### Calculated density of states near the Fermi level, mean nearest-neighbour distance, density and Fermi velocity for crystals that contain nitrogen

This entry recorded the density of states near the Fermi level, mean nearest-neighbour distance, density and Fermi velocity of 7 crystals that contain nitrogen. All values were calculated at the PBE level with VASP.

| crystal | DOS within 0.2 eV of the Fermi level (states/eV per atom) | mean nearest-neighbour distance (Å) | density (g/cm³) | mean Fermi velocity (×10⁵ m/s) |
|---|---|---|---|---|
| In2SbN (R-3m) | 0.432 | 2.6472 | 7.288 | 6.896 |
| Hf2NO (R-3m) | 0.422 | 2.2479 | 13.618 | 6.561 |
| ZrPbAsN (P3m1) | 0.454 | 2.4789 | 6.960 | 6.185 |
| WMoN2 (P4/mmm) | 0.764 | 2.1662 | 12.440 | 5.225 |
| MnN (rock salt) | 0.658 | 2.0577 | 6.570 | 4.985 |
| TiMoN2 (R3m) | 0.561 | 1.9804 | 5.827 | 3.169 |
| TaRuN2 (P-6m2) | 0.941 | 2.1861 | 11.992 | 2.507 |

No crystal in the table exceeded In2SbN in mean nearest-neighbour distance, which came to 2.6472 Å, and none fell below TiMoN2, at 1.9804 Å. The table showed a tendency for crystals of larger mean nearest-neighbour distance to have a higher Fermi velocity. Not every crystal followed this tendency. TaRuN2, with a mean nearest-neighbour distance of 2.1861 Å, had a larger mean nearest-neighbour distance than MnN (2.0577 Å), yet its Fermi velocity of 2.507 ×10⁵ m/s was lower than the 4.985 ×10⁵ m/s of MnN. WMoN2 and TaRuN2 had nearly the same mean nearest-neighbour distance, 2.1662 Å and 2.1861 Å, but clearly different values of Fermi velocity, 5.225 ×10⁵ m/s and 2.507 ×10⁵ m/s.